Calculated values of Poisson's ratio, transverse speed of sound, longitudinal speed of sound and shear modulus: crystals of space group Cmmm that contain germanium

Calculated Poisson's ratio, transverse speed of sound, longitudinal speed of sound and shear modulus are given below for 11 crystals of space group Cmmm that contain germanium. All values were obtained with PBEsol using the unnamed code.

```
crystal,Poisson's ratio,transverse speed of sound (km/s),longitudinal speed of sound (km/s),shear modulus (GPa)
TaWSi2Ge2,0.1768,3.86,6.2,160.30
NbWSi2Ge2,0.1801,4.13,6.6,154.64
VMoGe4,0.1893,3.93,6.4,128.57
Mn3Cd2Re3Ge4,0.2775,2.73,4.9,75.97
ZrGe3O8,0.2775,4.41,7.9,114.44
Hf2SiGeO8,0.2787,4.02,7.3,124.00
SiGeSn2O8,0.2797,4.32,7.8,116.60
HfGeO4,0.2827,3.79,6.9,114.16
GeSnO4,0.2852,4.01,7.3,105.41
Mo2SiGe,0.3667,2.66,5.8,58.46
Pd2Ru3Si3Ge2,0.3704,2.59,5.7,62.03
```

Crystals with a higher shear modulus generally have a lower Poisson's ratio, though not without exception. The tendency does not hold for SiGeSn2O8 and Mn3Cd2Re3Ge4. Although SiGeSn2O8 has a higher shear modulus (116.60 GPa, against 75.97 GPa for Mn3Cd2Re3Ge4), its Poisson's ratio of 0.2797 is higher than the 0.2775 of Mn3Cd2Re3Ge4. The highest shear modulus here belongs to TaWSi2Ge2 (160.30 GPa), and the lowest to Mo2SiGe (58.46 GPa).